## Summary of band gap and formation energy for crystals that contain lithium

For 14 crystals that contain lithium, the band gap and formation energy were calculated in the unnamed plane-wave code with r2SCAN+D3(BJ), and the table collects the results. The mean atomic mass came from the formula, not from the calculations.

| crystal | structure | band gap (eV) | mean atomic mass (u) | formation energy (eV/atom) |
|---|---|---|---|---|
| LiCdAuSn | F-43m | 0.0 | 108.8 | -0.27 |
| Sr3LiNbO6 | R-3c | 3.9 | 41.7 | -3.06 |
| LiH3CO3 | Pna2_1 | 5.9 | 8.7 | -1.31 |
| LiMgBi | half-Heusler | 0.0 | 80.1 | -0.34 |
| LiNbO3 | R-3c | 3.0 | 29.6 | -2.79 |
| LiAsO2 | P3m1 | 2.1 | 28.5 | -1.43 |
| Li2SnF6 | P-31m | 6.4 | 27.4 | -3.02 |
| LiIn2AgS4 | I-4 | 1.8 | 59.1 | -0.91 |
| LiAl | Fd-3m | 0.0 | 17.0 | -0.21 |
| LiAsBr4 | C2/m | 2.2 | 66.9 | -1.05 |
| LiTi4CuAg2 | P4mm | 0.0 | 59.7 | -0.03 |
| Li9Bi2Sb | Immm | 0.9 | 50.2 | -0.69 |
| LiScO2 | R-3m | 4.4 | 21.0 | -3.11 |
| LiBiO2 | P-6m2 | 1.4 | 62.0 | -1.45 |

On the whole, the band gap fell as the formation energy rose, though not in every case. A counterexample was LiH3CO3 compared with LiNbO3. Its formation energy of -1.31 eV/atom exceeded the -2.79 eV/atom of LiNbO3, but its band gap of 5.9 eV was larger than the 3.0 eV of LiNbO3. The mean band gap was 3.5 eV for the 6 crystals that contain oxygen, against 1.4 eV for the rest.